We calculated the surface energy and mean nearest-neighbour distance of 14 films with (11-20) faces with PET-OMat-S as implemented in UPET, and the values are collected in the table.

```
crystal            crystal structure   film  surface energy (J/m²)  mean nearest-neighbour distance (Å)
BaHfBiSb(11-20)                  R3m  4.4 Å                   0.39                               3.0280
CdTe(11-20)                 wurtzite  9.2 Å                   0.16                               2.8118
KYS2(11-20)                     R-3m  8.1 Å                   0.61                               2.7666
MgCd2Te2Se(11-20)               P3m1  9.1 Å                   0.23                               2.6947
SrPtAs(11-20)               P6_3/mmc  4.3 Å                   0.65                               2.6313
CdHgTeS(11-20)                   R3m  4.4 Å                   0.11                               2.5806
ZnCdSe2(11-20)                  P3m1  8.3 Å                   0.20                               2.4923
TiP(11-20)                  P6_3/mmc  5.2 Å                   1.65                               2.3731
La3LuO6(11-20)                  P3m1  7.7 Å                   0.86                               2.2428
ZrNbN2(11-20)                  P-6m2  9.2 Å                   2.12                               2.1640
NbN(11-20)                   WC type  8.8 Å                   2.71                               2.1583
HfTiVN3(11-20)                  P3m1  6.1 Å                   2.32                               2.0049
VN(11-20)                    WC type  8.1 Å                   3.11                               1.9930
AlGaInN3(11-20)                 P3m1  6.6 Å                   1.44                               1.9074
```

When the crystals were compared pairwise, the one with the higher surface energy usually had the smaller mean nearest-neighbour distance. Compared with CdHgTeS(11-20), BaHfBiSb(11-20) had a higher surface energy (0.39 J/m² against 0.11 J/m²) but a larger mean nearest-neighbour distance (3.0280 Å against 2.5806 Å), contrary to the trend. KYS2(11-20) and ZnCdSe2(11-20) also ran counter to the tendency, in that KYS2(11-20) had a higher surface energy than ZnCdSe2(11-20) (0.61 J/m² and 0.20 J/m², respectively) but a mean nearest-neighbour distance that was larger (2.7666 Å compared with 2.4923 Å).